We calculate maximum zone-centre phonon frequency without LO shift, mean nearest-neighbour distance and minimum optical phonon frequency for 17 crystals that contain gallium with PET-OMAD-S, using UPET, and list them below.

\begin{tabular}{lrrrr}
\hline
crystal & structure & max. phonon at Γ, no LO shift (cm⁻¹) & mean nearest-neighbour distance (Å) & min. optical phonon at Γ (cm⁻¹) \\
\hline
Sc4AlGaN6 & C2 & 671.4 & 2.148 & 148.4 \\
Ga4C3 & R-3m & 662.5 & 2.009 & 89.7 \\
NaGaSi & P4/nmm & 292.2 & 2.753 & 88.5 \\
Ga3SbP2 & I-4m2 & 335.8 & 2.419 & 63.7 \\
Mg6GaSb & Pmm2 & 244.2 & 3.040 & 63.5 \\
Ga7BAs8 & Pm & 549.6 & 2.329 & 56.3 \\
ZnGaCu & Pmmm & 262.4 & 2.473 & 56.0 \\
AlGa6As5N2 & Cm & 620.9 & 2.190 & 55.5 \\
AlGa2In3N6 & P3m1 & 730.8 & 1.993 & 51.4 \\
Ga3In3As2P4 & Cm & 348.8 & 2.417 & 51.4 \\
YGaBiN3 & P3m1 & 569.4 & 2.299 & 44.2 \\
Ga2HgTe4 & I-4 & 216.0 & 2.662 & 41.3 \\
Al2GaInBAs5 & R3m & 614.0 & 2.364 & 35.4 \\
AlGa3SbN3 & Pmm2 & 678.1 & 2.028 & 30.2 \\
GaIn3Sb4 & R3m & 200.9 & 2.754 & 28.8 \\
GaIn3Se4 & I422 & 231.8 & 2.790 & -46.5 \\
GaAuNCl & R3m & 615.1 & 2.316 & -83.8 \\
\hline
\end{tabular}

Of all entries, Mg6GaSb has the largest mean nearest-neighbour distance, 3.040 Å, and AlGa2In3N6 the smallest, 1.993 Å. Crystals with a larger mean nearest-neighbour distance tend to have a lower maximum zone-centre phonon frequency without LO shift. Not every pair follows the rule. The mean nearest-neighbour distance of Mg6GaSb is larger than that of Ga2HgTe4, 3.040 Å against 2.662 Å, yet its maximum zone-centre phonon frequency without LO shift, 244.2 cm⁻¹, is higher than that of Ga2HgTe4, 216.0 cm⁻¹.

A negative value in the table stands for an imaginary frequency. Any imaginary frequency shows that the structure is not stable in this form.